Using PBEsol in the unnamed plane-wave code, we calculated the net spin moment per atom and volume per atom of 18 crystals of space group C2, and the results are listed below. For mean atomic mass, the formula is all that is needed, so this column is not a calculated property.

```
crystal      net moment per atom (μB)  mean atomic mass (u)  volume per atom (Å³)
Sr3Cu2PbO6                        0.0                  57.8                14.333
SrCu2Pb3O6                        0.0                  77.7                14.646
Li4VCO6                           0.1                  15.6                 9.637
LiNiP2O7                          0.1                  21.8                 9.946
LiVP3HO10                         0.1                  19.5                14.714
K4MoCO6                           0.2                  30.0                16.654
FePdSn3Pb                         0.3                 120.9                20.099
FePdSn2Pb2                        0.3                 135.7                20.877
MnZnAl4Te8                        0.4                  89.2                30.005
CaCo2Si4O12                       0.4                  24.3                11.177
CaMn2Si4O12                       0.4                  23.9                11.162
CaFe2Si4O12                       0.5                  24.0                11.369
Fe2Cu2Te3S                        0.6                  81.7                21.133
V6O7F5                            0.6                  28.5                10.510
Co6AsP                            0.7                  57.4                10.866
GaFe2AgTe4                        0.8                 100.0                27.524
Fe5NiC2                           1.1                  45.2                 9.552
FeNi                              1.6                  57.3                10.822
```

For these crystals, mean atomic mass and net spin moment per atom do not follow each other in any clear way.